We calculated the formation energy, mean nearest-neighbour distance and band gap for 16 crystals that contain lithium, using LDA in SIESTA, and collected the results in the table that follows. The mean atomic mass isn't a result of the calculations. It follows directly from the formula. Keep in mind that LDA usually gives band gaps smaller than those measured.

```
crystal              formation energy (eV/atom)  mean nearest-neighbour distance (Å)  mean atomic mass (u)  band gap (eV)
Li2MgNb2O7 (I4/mmm)                      −2.811                                2.001                  28.0           1.38
NaLi5Sb2 (P3m1)                          −0.632                                2.720                  37.7           0.55
LiSe (P6_3/mmc)                          −0.955                                2.593                  43.0           0.00
LiSc2Rh (Heusler)                        −0.584                                2.775                  49.9           0.00
Li2RuSb2 (Cmcm)                          −0.156                                2.722                  71.7           0.00
KLiSe (P4/nmm)                           −1.359                                2.805                  41.7           2.71
LiTi2N3 (Cmcm)                           −1.941                                1.923                  24.1           0.00
KNaLi2Te2 (Pccm)                         −1.099                                2.932                  55.2           2.40
Na5LiS6 (Amm2)                           −1.014                                2.471                  26.2           0.35
BaLi4MgSi2 (Pmm2)                        −0.246                                2.682                  30.7           0.00
NaLi3H4 (Pmmm)                           −0.495                                2.013                   6.0           3.02
LiAgGe (P6_3/mmc)                        −0.207                                2.646                  62.5           0.00
KNaLi2Te2 (Pmma)                         −1.094                                2.939                  55.2           2.08
Li2Nb3TeS6 (Amm2)                        −1.358                                2.465                  51.0           0.00
LiAlS2 (I-42d)                           −1.436                                2.287                  24.5           3.20
Na3Li5O4 (P-43m)                         −1.768                                2.107                  14.0           3.65
```

There is a tendency here: where the mean nearest-neighbour distance is larger, the mean atomic mass is usually higher too. Compare KLiSe with LiAgGe. The mean nearest-neighbour distance is larger for KLiSe (2.805 Å against 2.646 Å), but the mean atomic mass of KLiSe is lower (41.7 u against 62.5 u). For BaLi4MgSi2 and LiAgGe the mean nearest-neighbour distance barely differs (2.682 Å, 2.646 Å), whereas the mean atomic mass clearly does (30.7 u, 62.5 u).